### Overview of the calculated maximum atomic spin moment and gap between filled and empty levels of point defects in crystals that contain chlorine

Calculations with PBE+D3(BJ) in GPAW 26.7.0 were carried out for 14 point defects in crystals that contain chlorine. The resulting maximum atomic spin moment and gap between filled and empty levels are summarized in the table.

| crystal | crystal structure | defect | max. spin moment of an atom (μB) | gap between filled and empty levels (eV) |
|---|---|---|---|---|
| NbCl4 | C2/m | Se-doped, cell of 30 atoms | 0.62 | 0.18 |
| AlCl3 | C2/m | 25% Zn, −1.5% biaxial strain in the (001) plane | 0.07 | 0.00 |
| HfTiCl8 | P2 | Cl vacancy (site 4 of 4), cell of 29 atoms | 0.52 | 0.03 |
| TiAsCl | P3m1 | As vacancy, +1% biaxial strain in the (0001) plane, cell of 26 atoms | 0.47 | 0.07 |
| CuHClF | R3m | Co-doped, −1% biaxial strain in the (0001) plane, cell of 32 atoms | 1.81 | 0.06 |
| MnCl2 | P4_2/nmc | In-doped, cell of 24 atoms | 4.18 | 0.00 |
| MgCl2 | CdI2 type | Au-doped, cell of 27 atoms | 0.44 | 0.23 |
| NiCl2 | R-3m | 12.5% Se, −4.5% biaxial strain in the (0001) plane | 1.45 | 0.00 |
| BiSCl | Pnma | Cl interstitial, cell of 25 atoms | 0.14 | 0.00 |
| NbS2Cl2 | C2/m | Cl vacancy, cell of 29 atoms | 0.49 | 0.48 |
| HfNCl | Pmmn | Cl vacancy, cell of 23 atoms | 0.12 | 0.25 |
| SbI3Cl8 | P-1 | 8.33% Se | 0.16 | 0.19 |
| MgZnCl4 | P2/m | Zn vacancy, cell of 23 atoms | 0.16 | 0.00 |
| ZrCl4 | P2/c | Cl vacancy (2-fold site), cell of 29 atoms | 0.32 | 0.35 |

Within this set, the gap between filled and empty levels cannot be inferred from the maximum atomic spin moment, as no clear trend connects the two.